This section treats 9 films that contain gold. The table gives their ionisation energy, minimum direct gap, surface energy and electron affinity, each computed with PBE in VASP 6.6.1.

| crystal | crystal structure | film | ionisation energy (eV) | minimum direct gap (eV) | surface energy (J/m²) | electron affinity (eV) |
|---|---|---|---|---|---|---|
| CsAuBr3(100) | I4/mmm | 15.9 Å | 6.2 | 1.1 | 0.08 | 5.12 |
| GaAuTeS(11-20) | R3m | 8.5 Å | 5.3 | 1.1 | 0.07 | 4.15 |
| InAuTe2(11-20) | P3m1 | 9.3 Å | 5.1 | 1.0 | 0.11 | 4.15 |
| NaAuTe(11-20) | P6_3/mmc | 7.1 Å | 5.0 | 1.4 | 0.19 | 3.60 |
| AlAuO2(10-10) | P6_3/mmc | 10.2 Å | 4.9 | 1.3 | 0.84 | 4.63 |
| InAuTeSe(11-20) | R3m | 6.8 Å | 4.9 | 0.3 | 0.19 | 4.59 |
| SrAuBi(11-20) | P6_3/mmc | 9.8 Å | 3.8 | 0.3 | 0.54 | 3.50 |
| CsNaAu2(110) | P4/mmm | 5.6 Å | 3.2 | 0.9 | 0.15 | 2.78 |
| Rb4AuIrC4(11-20) | P-3m1 | 8.3 Å | 2.2 | 0.2 | 0.31 | 1.96 |

Crystals with a higher surface energy mostly have a lower ionisation energy. One exception concerns AlAuO2(10-10) and CsNaAu2(110): AlAuO2(10-10) has the higher surface energy, 0.84 J/m² compared with 0.15 J/m², but its ionisation energy, 4.9 eV, is higher than the 3.2 eV of CsNaAu2(110). For the 4 crystals that contain tellurium, the surface energy averages 0.14 J/m². The remaining crystals average 0.38 J/m².